We look at 11 crystals of the CdI2 type in this table. The Fermi velocity, formation energy, lattice parameter c and volume per atom were calculated with r2SCAN, using GPAW.

```
crystal	mean Fermi velocity (×10⁵ m/s)	formation energy (eV/atom)	c (Å)	volume per atom (Å³)
Ta2C	5.080	-0.729	4.9459	13.82
BaSi2	5.808	-0.407	5.3879	25.74
Co2Ni	3.562	-0.005	6.0789	10.70
AgAu2	13.694	-0.049	7.2389	17.63
Fe2Ni	3.249	0.021	6.2005	11.60
NiIr2	4.265	0.042	6.3411	13.17
NiRu2	3.802	0.176	6.3326	12.78
WMo2	7.916	0.001	2.7370	15.78
W2C	7.157	0.018	4.6378	12.50
Al2In	13.585	0.177	7.4459	19.42
Al2Cu	9.803	-0.100	6.2129	14.32
```

The highest Fermi velocity belongs to AgAu2 (13.694 ×10⁵ m/s). The lowest Fermi velocity belongs to Fe2Ni (3.249 ×10⁵ m/s). In most cases a larger volume per atom goes with a higher Fermi velocity. Take BaSi2 and Al2Cu. The volume per atom of BaSi2 is larger, 25.74 Å³ against 14.32 Å³. But its Fermi velocity is lower, 5.808 ×10⁵ m/s against 9.803 ×10⁵ m/s.